All values of basal-plane product of resistivity and mean free path, Fermi velocity, minimum optical phonon frequency and mean nearest-neighbour distance in the table refer to 15 crystals that contain rhodium and were computed with the unnamed code at the PBEsol level.

```
crystal           basal-plane product of resistivity and mean free path (×10⁻¹⁶ Ω m²)  mean Fermi velocity (×10⁵ m/s)  min. optical phonon at Γ (cm⁻¹)  mean nearest-neighbour distance (Å)
AgRhRu2 (P3m1)                                                                  4.785                           4.079                            64.27                               2.6284
Al2RhIr (P3m1)                                                                  6.116                           4.487                            65.18                               2.4961
AgRh2Ru (P3m1)                                                                  5.412                           3.011                            67.68                               2.6347
PtRh3 (P-6m2)                                                                   4.442                           3.523                            69.70                               2.6664
PtRhMo2 (P4mm)                                                                  7.301                           4.863                            79.81                               2.6804
CuRh (P-3m1)                                                                    6.146                           3.377                            82.48                               2.5692
Al2CuRh (P3m1)                                                                  8.380                           5.600                            92.10                               2.5018
Cu2PtRh (P4mm)                                                                  6.029                           2.898                           114.40                               2.5471
RhRu (P-3m1)                                                                    4.437                           4.597                           116.51                               2.6115
TiAlNiRh (P4mm)                                                                12.274                           3.030                           127.08                               2.5530
TaAlRhRu (P4mm)                                                                10.835                           4.422                           127.96                               2.6075
TiAlCuRh (P4mm)                                                                 9.869                           3.207                           130.28                               2.5737
Cu2PtRh (I-4m2)                                                                 8.570                           1.947                           140.30                               2.6366
CoCuRhMo (I-4m2)                                                                7.369                           3.025                           154.68                               2.5736
TiCuRhW (P4mm)                                                                 10.588                           2.705                           162.71                               2.5951
```

The basal-plane product of resistivity and mean free path is largest for TiAlNiRh (12.274 ×10⁻¹⁶ Ω m²) and smallest for RhRu (4.437 ×10⁻¹⁶ Ω m²). In general, a larger basal-plane product of resistivity and mean free path goes along with a higher minimum optical phonon frequency in this set.

Not all pairs follow the trend. For Al2RhIr, the basal-plane product of resistivity and mean free path is larger than for RhRu (6.116 ×10⁻¹⁶ Ω m² against 4.437 ×10⁻¹⁶ Ω m²), while the minimum optical phonon frequency of Al2RhIr (65.18 cm⁻¹) is lower than that of RhRu (116.51 cm⁻¹). The 3 crystals that contain titanium have a mean basal-plane product of resistivity and mean free path of 10.910 ×10⁻¹⁶ Ω m², while the remaining ones average 6.652 ×10⁻¹⁶ Ω m². The basal-plane product of resistivity and mean free path of PtRh3 (4.442 ×10⁻¹⁶ Ω m²) is close to that of RhRu (4.437 ×10⁻¹⁶ Ω m²), yet the two differ markedly in minimum optical phonon frequency, with 69.70 cm⁻¹ against 116.51 cm⁻¹.

Whether each of these crystals can actually be made cannot be decided from such calculations, and some are known only on paper.